Results for crystals of space group Pm that contain nitrogen: calculated band gaps

The table below lists the band gaps of 11 crystals of space group Pm that contain nitrogen, calculated with PBEsol in Quantum ESPRESSO. All structures were first relaxed using PBE, and the present calculations were performed on these relaxed structures. The mean atomic mass is determined by the formula of each crystal and is therefore independent of the calculations.

| crystal | mean atomic mass (u) | band gap (eV) |
|---|---|---|
| Si2GeN4 | 26.4 | 3.466 |
| ScAlGaInN4 | 39.1 | 1.835 |
| Y4Sc2AlInN8 | 43.7 | 0.579 |
| HfSiGe3SnN8 | 46.8 | 1.390 |
| AlGaIn2N4 | 47.8 | 0.557 |
| AlIn2AsN4 | 48.4 | 0.265 |
| Zr3TiNb2N6 | 49.3 | 0.000 |
| Ga3BSb4N8 | 51.2 | 0.606 |
| Si3Pb3N8 | 58.4 | 0.000 |
| Ta3Nb3C4N2 | 74.8 | 0.000 |
| In8As3N5 | 75.8 | 0.000 |

- The mean band gap is 1.619 eV for the 3 entries that contain silicon and 0.480 eV for all other entries.
- For most pairs of crystals in the table, the one with the larger band gap has the lower mean atomic mass.
- Ga3BSb4N8 and AlGaIn2N4 go against this tendency. Ga3BSb4N8 has the larger band gap of the two (0.606 eV against 0.557 eV). Yet its mean atomic mass is higher: 51.2 u against 47.8 u.

Calculations with PBEsol generally underestimate band gaps compared with measurement.